Below you will find 13 films that contain oxygen, together with their surface energy and mean nearest-neighbour distance. These numbers were calculated using MACE and MACE-MPA-0.

\begin{tabular}{lrrrr}
\hline
crystal & crystal structure & film & surface energy (J/m²) & mean nearest-neighbour distance (Å) \\
\hline
CdO(001) & rock salt & 11.9 Å & 0.518 & 2.382 \\
SrAs2O6(11-20) & P-31m & 7.4 Å & 0.865 & 1.883 \\
Ag2O(10-10) & CdI2 type & 11.1 Å & 0.804 & 2.272 \\
MgO(10-10) & P6\_3/mmc & 15.2 Å & 1.024 & 2.006 \\
WO3(101) & P4/ncc & 6.6 Å & 0.795 & 1.820 \\
Mg2ZnCdO4(010) & Cm & 5.1 Å & 1.026 & 1.964 \\
VGeO4(100) & Cmmm & 12.7 Å & 0.673 & 1.855 \\
LaYO3(11-20) & P3m1 & 3.8 Å & 0.933 & 2.196 \\
SnSiO4(100) & Pmn2\_1 & 6.0 Å & 0.583 & 1.781 \\
SrBiIO2(100) & Cmcm & 5.9 Å & 0.646 & 2.467 \\
SiGeO4(010) & Cmmm & 9.3 Å & 1.071 & 1.818 \\
HfTiO4(100) & C2/m & 15.0 Å & 1.090 & 1.984 \\
MgGeO3(10-11) & R-3 & 16.4 Å & 1.521 & 1.888 \\
\hline
\end{tabular}

For these crystals, the surface energy and the mean nearest-neighbour distance do not appear to be related in any clear way. Of the crystals in the table, SrBiIO2(100) has the largest mean nearest-neighbour distance, at 2.467 Å, and SnSiO4(100) has the smallest, at 1.781 Å.